Table of lattice parameter c, band gap and net spin moment per atom for crystals of space group R3c that contain oxygen

This table reports calculated lattice parameter c, band gap and net spin moment per atom for 8 crystals of space group R3c that contain oxygen. The calculations were made with r2SCAN in the unnamed code.

| crystal | c (Å) | band gap (eV) | net moment per atom (μB) |
|---|---|---|---|
| TiCrO3 | 13.9606 | 0.00 | 0.000 |
| TiNiO3 | 13.8148 | 2.00 | 0.400 |
| VCrO3 | 13.7925 | 0.00 | 0.200 |
| TiMnO3 | 13.7699 | 1.35 | 1.000 |
| MgRuO3 | 13.7245 | 0.00 | 0.400 |
| ScCrO3 | 13.6958 | 2.67 | 0.000 |
| CrBiO3 | 13.5576 | 2.28 | 0.000 |
| GdGaO3 | 13.0517 | 4.51 | 1.400 |

- At 13.9606 Å, the lattice parameter c of TiCrO3 is the largest in the set. The smallest lattice parameter c belongs to GdGaO3, with 13.0517 Å.
- As a tendency, the band gap and the lattice parameter c run in opposite directions: the crystals whose band gap is larger mostly have a lattice parameter c that is smaller.
- The tendency does not hold for TiNiO3 and MgRuO3. The band gap is 2.00 eV for TiNiO3 and 0.00 eV for MgRuO3, so it is larger for TiNiO3, whereas the lattice parameter c of TiNiO3 (13.8148 Å) is larger than that of MgRuO3 (13.7245 Å).
- Of the crystals in the table, 3 contain titanium. Their mean lattice parameter c is 13.8484 Å, compared with 13.5644 Å for the remaining ones.